The data set covers 13 crystals that contain cobalt. For each of them it gives the net spin moment per atom and mean nearest-neighbour distance, calculated with PBE using VASP.

```json
[
  {"crystal": "Fe14CoNi (Cmmm)", "net moment per atom (μB)": 2.3, "mean nearest-neighbour distance (Å)": 2.46},
  {"crystal": "Nd2CoO4 (I4/mmm)", "net moment per atom (μB)": 1.1, "mean nearest-neighbour distance (Å)": 2.10},
  {"crystal": "FeCo4Ni3 (P-4m2)", "net moment per atom (μB)": 1.4, "mean nearest-neighbour distance (Å)": 2.48},
  {"crystal": "BaSrCoNiO5 (Pmmm)", "net moment per atom (μB)": 0.5, "mean nearest-neighbour distance (Å)": 2.06},
  {"crystal": "InCo3AgBi (P-6m2)", "net moment per atom (μB)": 0.6, "mean nearest-neighbour distance (Å)": 2.64},
  {"crystal": "CoRhRu (Imm2)", "net moment per atom (μB)": 0.3, "mean nearest-neighbour distance (Å)": 2.58},
  {"crystal": "FeCoNi9Pt (P4mm)", "net moment per atom (μB)": 0.9, "mean nearest-neighbour distance (Å)": 2.48},
  {"crystal": "TaCo2 (P6_3/mmc)", "net moment per atom (μB)": 0.3, "mean nearest-neighbour distance (Å)": 2.50},
  {"crystal": "CoNi3B2 (C2)", "net moment per atom (μB)": 0.1, "mean nearest-neighbour distance (Å)": 2.11},
  {"crystal": "Fe5Co4Ni (P4/mmm)", "net moment per atom (μB)": 2.2, "mean nearest-neighbour distance (Å)": 2.46},
  {"crystal": "TbGa5Co (P4/mmm)", "net moment per atom (μB)": 0.8, "mean nearest-neighbour distance (Å)": 2.63},
  {"crystal": "InFe2Co4Ge (R-3m)", "net moment per atom (μB)": 1.4, "mean nearest-neighbour distance (Å)": 2.45},
  {"crystal": "Mn5Co3Pt2 (P4/mmm)", "net moment per atom (μB)": 2.0, "mean nearest-neighbour distance (Å)": 2.54}
]
```

Sorting the entries by mean nearest-neighbour distance does not put them in any recognisable order of net spin moment per atom. With mean nearest-neighbour distance values of 2.48 Å and 2.50 Å, FeCo4Ni3 and TaCo2 are almost alike in this respect. Their net spin moment per atom, however, differs clearly, at 1.4 μB and 0.3 μB. The largest net spin moment per atom in the table belongs to Fe14CoNi, at 2.3 μB, and the smallest to CoNi3B2, at 0.1 μB.